## Results for films with (010) faces: density of states near the Fermi level and work function

We calculated the density of states near the Fermi level and work function of 16 films with (010) faces. The calculations used LDA and were run in CP2K. The structures used here were relaxed with PBE before these calculations were made.

```
crystal           crystal structure    film  DOS within 0.2 eV of the Fermi level (states/eV per atom)  work function (eV)
CoNiSi2(010)                 Pmc2_1  11.6 Å                                                       0.50                4.22
CoNiB2(010)                    Amm2   7.3 Å                                                       0.60                5.16
ZrTi2N3(010)                   Immm   6.6 Å                                                       0.37                3.16
Si3Ge3Sn2C2(010)                 Cm   7.5 Å                                                       0.16                4.59
CoNiSiGe(010)                Pmn2_1  10.6 Å                                                       0.79                4.72
CuAgO2(010)                    C2/m   8.5 Å                                                       0.66                4.96
La2CdSi(010)                   Amm2   9.1 Å                                                       1.14                3.04
In2Ni3Sb2(010)                   Cm   8.1 Å                                                       0.58                4.65
CuAsS(010)                     Pnma   3.8 Å                                                       0.18                5.09
CoNiGe2(010)                 Pmn2_1  10.7 Å                                                       0.84                4.66
TiMo2(010)                     Fmmm   9.1 Å                                                       1.11                4.94
ZrTi5N6(010)                   C2/m   4.6 Å                                                       0.49                3.79
Zr2NiP(010)                  P2_1/m   7.3 Å                                                       0.93                3.87
TiAl6Mo(010)                   C2/m   3.8 Å                                                       1.14                4.33
ZrNi(010)                      Cmcm   5.0 Å                                                       1.01                3.73
Mo2AsP(010)                  Pmc2_1  12.8 Å                                                       0.61                3.84
```

Across these crystals, the density of states near the Fermi level says little about the work function. Of the crystals in the table, 3 contain molybdenum. They average 0.95 states/eV per atom in density of states near the Fermi level. The remaining crystals average 0.63 states/eV per atom. CoNiB2(010) and Mo2AsP(010) are close in density of states near the Fermi level, at 0.60 states/eV per atom and 0.61 states/eV per atom. In work function they are far apart, at 5.16 eV and 3.84 eV.